Each of the 11 crystals of space group Fmmm in the table has its mean nearest-neighbour distance and minimum optical phonon frequency listed, as calculated with PBEsol in the unnamed plane-wave code.

| crystal | mean nearest-neighbour distance (Å) | min. optical phonon at Γ (cm⁻¹) |
|---|---|---|
| NaAuPb | 2.96 | 29 |
| Ta3W2 | 2.74 | 70 |
| TaW2 | 2.73 | 120 |
| W2Mo3 | 2.71 | 87 |
| TiTa2Al9 | 2.69 | 101 |
| HfTaSi | 2.64 | 110 |
| ZrMoSi | 2.60 | 134 |
| TaNbSi | 2.59 | 112 |
| TiMoSi | 2.53 | 146 |
| Cd3Br2Cl2F2 | 2.37 | -32 |
| Ta2F | 2.06 | 80 |

The highest minimum optical phonon frequency in the table belongs to TiMoSi, at 146 cm⁻¹. At the other end is Cd3Br2Cl2F2, with -32 cm⁻¹. In this table, the minimum optical phonon frequency and the mean nearest-neighbour distance are not related in any clear way. Averaged over the 4 crystals that contain silicon, the minimum optical phonon frequency is 126 cm⁻¹, against 65 cm⁻¹ for the rest.

Negative values in the phonon table should be read as imaginary frequencies. If one appears, the structure as set up here is not stable.